## Phonon-limited resistivity at 300 K, minimum optical phonon frequency, density of states near the Fermi level and product of resistivity and mean free path across crystals that contain gold

We ran PBEsol calculations in the unnamed code on 10 crystals that contain gold, and what you see in the table are the resulting phonon-limited resistivity at 300 K, minimum optical phonon frequency, density of states near the Fermi level and product of resistivity and mean free path.

```json
[
  {"crystal": "InAuPtSn", "structure": "P3m1", "resistivity from phonons at 300 K (μΩ cm)": 10.21, "min. optical phonon at Γ (cm⁻¹)": 72.57, "DOS within 0.2 eV of the Fermi level (states/eV per atom)": 0.42, "resistivity × mean free path (×10⁻¹⁶ Ω m²)": 10.08},
  {"crystal": "AgAuSn2", "structure": "P-3m1", "resistivity from phonons at 300 K (μΩ cm)": 11.08, "min. optical phonon at Γ (cm⁻¹)": 68.86, "DOS within 0.2 eV of the Fermi level (states/eV per atom)": 0.35, "resistivity × mean free path (×10⁻¹⁶ Ω m²)": 10.90},
  {"crystal": "InNiAuSn", "structure": "P3m1", "resistivity from phonons at 300 K (μΩ cm)": 8.28, "min. optical phonon at Γ (cm⁻¹)": 101.59, "DOS within 0.2 eV of the Fermi level (states/eV per atom)": 0.50, "resistivity × mean free path (×10⁻¹⁶ Ω m²)": 9.13},
  {"crystal": "In2Au", "structure": "antifluorite", "resistivity from phonons at 300 K (μΩ cm)": 7.78, "min. optical phonon at Γ (cm⁻¹)": 116.38, "DOS within 0.2 eV of the Fermi level (states/eV per atom)": 0.35, "resistivity × mean free path (×10⁻¹⁶ Ω m²)": 11.11},
  {"crystal": "Au2Pt", "structure": "Immm", "resistivity from phonons at 300 K (μΩ cm)": 2.75, "min. optical phonon at Γ (cm⁻¹)": 86.26, "DOS within 0.2 eV of the Fermi level (states/eV per atom)": 0.41, "resistivity × mean free path (×10⁻¹⁶ Ω m²)": 9.55},
  {"crystal": "AgAu2Sn", "structure": "P4/mmm", "resistivity from phonons at 300 K (μΩ cm)": 11.32, "min. optical phonon at Γ (cm⁻¹)": 59.88, "DOS within 0.2 eV of the Fermi level (states/eV per atom)": 0.28, "resistivity × mean free path (×10⁻¹⁶ Ω m²)": 11.73},
  {"crystal": "In4NiAu", "structure": "P4/mmm", "resistivity from phonons at 300 K (μΩ cm)": 6.29, "min. optical phonon at Γ (cm⁻¹)": 76.00, "DOS within 0.2 eV of the Fermi level (states/eV per atom)": 0.37, "resistivity × mean free path (×10⁻¹⁶ Ω m²)": 10.73},
  {"crystal": "AlCuAu2", "structure": "I-4m2", "resistivity from phonons at 300 K (μΩ cm)": 10.91, "min. optical phonon at Γ (cm⁻¹)": 82.93, "DOS within 0.2 eV of the Fermi level (states/eV per atom)": 0.24, "resistivity × mean free path (×10⁻¹⁶ Ω m²)": 12.07},
  {"crystal": "AlAu5", "structure": "P-62m", "resistivity from phonons at 300 K (μΩ cm)": 9.88, "min. optical phonon at Γ (cm⁻¹)": 57.00, "DOS within 0.2 eV of the Fermi level (states/eV per atom)": 0.29, "resistivity × mean free path (×10⁻¹⁶ Ω m²)": 10.18},
  {"crystal": "InAu2SnSb", "structure": "P3m1", "resistivity from phonons at 300 K (μΩ cm)": 23.98, "min. optical phonon at Γ (cm⁻¹)": 49.46, "DOS within 0.2 eV of the Fermi level (states/eV per atom)": 0.44, "resistivity × mean free path (×10⁻¹⁶ Ω m²)": 10.06}
]
```

If you sort by product of resistivity and mean free path, the density of states near the Fermi level mostly goes down, so a larger product of resistivity and mean free path tends to come with a lower density of states near the Fermi level. Not every crystal fits, though. AgAuSn2 has a product of resistivity and mean free path of 10.90 ×10⁻¹⁶ Ω m² against 10.18 ×10⁻¹⁶ Ω m² for AlAu5, but its density of states near the Fermi level, at 0.35 states/eV per atom, is higher than the 0.29 states/eV per atom of AlAu5. For InAuPtSn and AlAu5 the product of resistivity and mean free path hardly differs (10.08 ×10⁻¹⁶ Ω m² and 10.18 ×10⁻¹⁶ Ω m²), while the density of states near the Fermi level clearly does (0.42 states/eV per atom and 0.29 states/eV per atom).